Calculations with PW91 in GPAW 26.7.0 gave the minimum direct gap and density of 12 crystals that contain aluminium shown in the table. Not all of these crystals are necessarily makeable. The calculations do not address this, and some crystals exist only on paper.

| crystal | structure | minimum direct gap (eV) | density (g/cm³) |
|---|---|---|---|
| Al2InSb2As | I-4m2 | 0.307 | 4.582 |
| AlGaSbP | Pmm2 | 0.390 | 4.116 |
| AlSb | wurtzite | 0.973 | 4.127 |
| Al3SbAs2 | I-4m2 | 1.106 | 3.820 |
| Y2AlInN4 | P3m1 | 1.109 | 4.946 |
| Al2HgS4 | spinel | 1.357 | 4.517 |
| AlGa3P4 | Pmm2 | 1.702 | 3.534 |
| AlGaCu2O4 | P-3m1 | 1.888 | 5.478 |
| AlGa2N3 | P3m1 | 2.091 | 4.959 |
| ScAlGaN3 | P3m1 | 2.099 | 5.125 |
| Al2CdS4 | spinel | 2.462 | 3.521 |
| ZnAl2S4 | spinel | 2.514 | 3.207 |

Across the listed crystals, density and minimum direct gap vary without a clear connection. Among the crystals listed, density is highest for AlGaCu2O4 and lowest for ZnAl2S4, with 5.478 g/cm³ and 3.207 g/cm³ respectively.